Results for point defects in crystals that contain arsenic: maximum shift of a host atom, outward shift of the neighbours and defect formation energy

The following table holds results for 16 point defects in crystals that contain arsenic, namely their maximum shift of a host atom, outward shift of the neighbours and defect formation energy. These were computed with PBEsol in GPAW 26.7.0.

```
crystal	crystal structure	defect	max. shift of a host atom (Å)	mean outward shift of neighbours (Å)	defect formation energy (eV)
YAs	rock salt	Y vacancy, cell of 31 atoms	0.03	0.01	6.40
Al3As2P	P3m1	As-on-P antisite, cell of 24 atoms	0.07	0.06	0.26
AlInAsP	Cc	As-on-P antisite, cell of 32 atoms	0.07	0.06	0.19
GaAl3As4	Amm2	Al-on-As antisite (next to 4 Al), cell of 32 atoms	0.11	0.10	3.66
Ga3AlAs4	Pmm2	Al-on-As antisite (next to 2 Al and 2 Ga), cell of 32 atoms	0.11	0.05	3.12
GaAlAs2	P3m1	Al-on-As antisite (next to 3 Al and 1 Ga), −0.8% biaxial strain in the (0001) plane, cell of 36 atoms	0.12	0.07	3.31
Sr2AgPtAs2	P-6m2	Ag-on-As antisite (next to 3 Ag), cell of 24 atoms	0.14	0.14	1.91
Ga5SbAs4	Cm	Sb-on-As antisite (site 2 of 4), cell of 30 atoms	0.14	0.12	0.45
FeAsCl	Pmn2_1	Cl vacancy, cell of 23 atoms	0.14	0.09	3.08
AlGa2As3	Cmc2_1	Al vacancy, cell of 23 atoms	0.28	-0.21	3.53
GeAsSe	–	Se vacancy, sheet, cell of 23 atoms	0.40	-0.24	1.31
Al3GaBiAs3	R3m	Al vacancy (next to 1 As and 3 Bi), cell of 31 atoms	0.41	-0.36	0.76
Al5GaAs6	P3m1	As vacancy (site 6 of 6), cell of 35 atoms	0.57	-0.33	3.69
Ga3In4As7	C2	As vacancy (next to 2 Ga and 2 In), cell of 27 atoms	0.87	-0.23	2.58
Ga5InAs6	Pmm2	As vacancy (site 3 of 4), cell of 23 atoms	0.95	-0.25	2.56
Ga5BAs6	P3m1	As vacancy (site 4 of 6), cell of 47 atoms	1.17	0.87	1.55
```

In this table, the outward shift of the neighbours and the defect formation energy show no clear relation to each other. At 6.40 eV, the defect formation energy of the Y vacancy in YAs is the highest in this set, while the As-on-P antisite in AlInAsP has the lowest defect formation energy, 0.19 eV. The energies listed are those of neutral defects, with atoms added or removed by exchange with the pure elements.